# Crystals that contain oxygen and their band gap and formation energy

In this section I turn to 11 crystals that contain oxygen. Their band gap and formation energy, as listed below, come from calculations with LDA that I carried out in SIESTA.

```
crystal	band gap (eV)	formation energy (eV/atom)
MgSiO3 (C2/m)	4.635	-3.1595
BaSO3 (P2_1/m)	4.096	-2.6803
PbSO3 (P2_1/m)	3.361	-1.6940
SiGeO4 (I4_1md)	2.906	-2.5989
MgZn3O4 (Amm2)	1.524	-2.0361
MgSn2O4 (Imma)	0.660	-2.0275
HfSn2O6 (I4/mmm)	0.519	-2.4991
MnAlBi2O6 (I4/m)	0.000	-2.0726
MgCoO2 (Pmmm)	0.000	-1.9832
Sr4Cr2WMoO12 (I4/mmm)	0.000	-3.0736
Ta2NbWO8 (Pmmm)	0.000	-2.9274
```

Between band gap and formation energy the table shows no evident connection. Band gaps calculated with LDA are usually smaller than measured ones.